# Crystals that contain silicon, calculated volume per atom and minimum optical phonon frequency

The volume per atom and minimum optical phonon frequency of 8 crystals that contain silicon were calculated with PBE, using the unnamed code, and are given in the table.

| crystal | structure | volume per atom (Å³) | min. optical phonon at Γ (cm⁻¹) |
|---|---|---|---|
| Ni6MoSi6 | P6/mmm | 11.92 | -73 |
| SiO2 | Imma | 19.03 | -66 |
| Ta3SiGe4 | P-43m | 24.64 | -38 |
| K2SiF6 | Fm-3m | 15.79 | 26 |
| SiGe2Pb | P3m1 | 27.28 | 29 |
| ZnSiSb2 | R3m | 28.60 | 44 |
| Si2GeSn3O12 | P2 | 14.93 | 58 |
| Ti2SiGe | Pmmm | 15.45 | 81 |

Between minimum optical phonon frequency and volume per atom the table shows no evident link. The 4 crystals that contain germanium have a mean minimum optical phonon frequency of 32 cm⁻¹, the rest -17 cm⁻¹. With PBE, volumes usually come out slightly above measured values and densities slightly below. The negative values are imaginary phonon frequencies. They indicate that the structure is not stable in this form.